Listed here are 11 crystals of three elements together with their effective electron mass and band gap. All values were obtained from revPBE calculations carried out in VASP 6.6.1.

| crystal | electron mass (mₑ) | band gap (eV) |
|---|---|---|
| AlB2N3 (I-4m2) | 0.436 | 3.25 |
| VAlC2 (R3m) | 0.674 | 0.82 |
| Zn5HgS6 (P3m1) | 0.150 | 0.93 |
| InBN2 (P3m1) | 0.150 | 0.74 |
| Sc2AlN3 (I4/mmm) | 0.232 | 0.36 |
| SnSiO4 (C2) | 0.675 | 2.47 |
| Mg4TeS3 (Cm) | 0.262 | 1.94 |
| Zn5SnS6 (P3m1) | 0.954 | 0.59 |
| Li4BrCl3 (Cmmm) | 0.451 | 5.38 |
| MgCd3Se4 (Amm2) | 0.099 | 0.94 |
| Zr3Si3N8 (R-3m) | 0.521 | 1.11 |

The band gap and the effective electron mass of these crystals show no evident connection. The largest band gap belongs to Li4BrCl3 (5.38 eV), the smallest to Sc2AlN3 (0.36 eV).